Electron affinity, ionisation energy and minimum direct gap for a set of films that contain silicon

Here we compare 12 films that contain silicon. For each one the table gives the electron affinity, ionisation energy and minimum direct gap. The values come from HSE06 calculations in VASP. The geometries are those relaxed with PBE, not with the method used for the values.

```
crystal         crystal structure                    film  electron affinity (eV)  ionisation energy (eV)  minimum direct gap (eV)
SiGe2C3(010)                   Cm                   9.6 Å                     4.5                    4.94                    0.712
HfSiTe4(110)               Cmc2_1                   7.6 Å                     4.2                    5.07                    0.897
Si2PbC3(100)                 Imm2                   9.8 Å                     4.6                    5.55                    1.318
SiSn(100)                    Pmma        10.5 Å, H-capped                     3.4                    4.84                    1.571
SiGeSn(010)                    Cm         8.4 Å, H-capped                     3.3                    5.02                    1.847
SiGe3Sn2(010)                  Cm         8.5 Å, H-capped                     3.4                    5.00                    1.916
Si4GeSn(010)                 Imm2         4.0 Å, H-capped                     2.9                    5.24                    2.312
Si2GeSn(11-20)               P3m1         6.2 Å, H-capped                     2.8                    5.50                    3.053
SiGeN2O(010)                   Cm                   9.0 Å                     4.2                    7.45                    3.283
Si2SeC2O7(010)                  –  8 Å, Se at the surface                     3.2                    6.77                    3.689
Si3Ge(010)                 P2_1/m         3.9 Å, H-capped                     2.4                    6.06                    4.003
SiO2(100)                P4_12_12                   7.6 Å                     2.0                    9.40                    7.383
```

As a rule, a larger minimum direct gap comes with a smaller electron affinity. The rule is a tendency, not a law. SiGeSn(010) has a minimum direct gap of 1.847 eV and an electron affinity of 3.3 eV. SiGeN2O(010) has a larger minimum direct gap, 3.283 eV. Its electron affinity, 4.2 eV, is nonetheless larger. This pair goes against the trend.